# Computed substitution energy and maximum gap near the Fermi level in point defects in crystals that contain oxygen

For 13 point defects in crystals that contain oxygen I calculated the substitution energy and maximum gap near the Fermi level with LDA, using GPAW. The results are in the table.

```
crystal,crystal structure,defect,substitution energy (eV),max. gap near the Fermi level (eV)
MgZn4CdO6,P3m1,"N-doped, cell of 36 atoms",4.8,0.45
BaSnO3,cubic perovskite,"Cl-doped, cell of 40 atoms",3.7,0.88
ScInCu2O4,P-3m1,"Zr-doped, cell of 32 atoms",1.1,1.05
MgZn2O3,Cmc2_1,"La-doped, cell of 36 atoms",0.1,1.70
AlIn3O6,R3,"Cd-doped, cell of 40 atoms",3.0,1.71
MgZnO2,P-4m2,"Sb-doped, cell of 32 atoms",5.8,1.77
ZrHfTi2O8,Cmm2,"N-doped, cell of 24 atoms",5.6,2.01
Ba2ScNbO6,Fm-3m,"K-doped, cell of 30 atoms",4.4,2.74
Mg7ZnO8,Cmmm,"N-doped, cell of 32 atoms",6.2,3.46
ZrO2,P4_2/nmc,"Nb-doped, cell of 24 atoms",3.4,3.56
Hf2SiSnO8,I-4m2,"Zr-doped, cell of 48 atoms",-5.1,3.71
Mg2NbAlO6,R3,"Si-doped, cell of 40 atoms",2.3,3.74
CaHf2O5,Cmcm,"N-doped, cell of 32 atoms",5.9,3.82
```

In terms of substitution energy, N-doped Mg7ZnO8 was at the top with 6.2 eV and Zr-doped Hf2SiSnO8 at the bottom with −5.1 eV. I could not see any clear link between the maximum gap near the Fermi level and the substitution energy in these results. These were neutral defects, and the energies assumed atoms exchanged with the pure elements.